**Table of mean nearest-neighbour distance, ionisation energy and band gap: films with (110) faces that contain fluorine**

The table below lists the mean nearest-neighbour distance, ionisation energy and band gap of 13 films with (110) faces that contain fluorine, all calculated with PBEsol in Quantum ESPRESSO 7.5.

```
crystal,crystal structure,film,mean nearest-neighbour distance (Å),ionisation energy (eV),band gap (eV)
K2SiF6(110),Fm-3m,11.5 Å,1.9393,8.34,6.958
LiAlF4(110),P-43m,5.9 Å,1.7105,9.88,6.857
SrF2(110),fluorite,16.3 Å,2.4507,6.52,5.609
Li3Al3Cl2F10(110),–,"9 Å, Cl at the surface",1.7721,8.15,5.258
KF(110),rock salt,11.3 Å,2.5701,5.64,4.819
RbNaF2(110),P4/mmm,10.6 Å,2.4586,5.60,4.614
BaZnF4(110),Cmc2_1,12.1 Å,2.0859,6.14,4.541
Li3Al3Br2F10(110),–,"9 Å, Br at the surface",1.7903,7.35,4.533
CsKF2(110),P4/mmm,8.6 Å,2.7195,5.28,4.474
CsF(110),rock salt,6.3 Å,2.8931,5.04,4.103
ZrNF(110),half-Heusler,5.5 Å,2.1671,4.94,2.549
LiVF4(110),I4_1/a,6.9 Å,1.9198,4.68,0.726
Cu5Cl3F2(110),–,"9 Å, F at the surface",2.0979,4.83,0.696
```

The highest ionisation energy in the table belongs to LiAlF4(110) (9.88 eV), and the lowest to LiVF4(110) (4.68 eV). A larger band gap usually goes with a higher ionisation energy in this table. KF(110) and Li3Al3Br2F10(110) run counter to this tendency. KF(110) has the larger band gap of the two, 4.819 eV against 4.533 eV, but a lower ionisation energy, 5.64 eV against 7.35 eV. A mean ionisation energy of 8.46 eV is found for the 3 crystals that contain aluminium, against 5.70 eV for all other entries.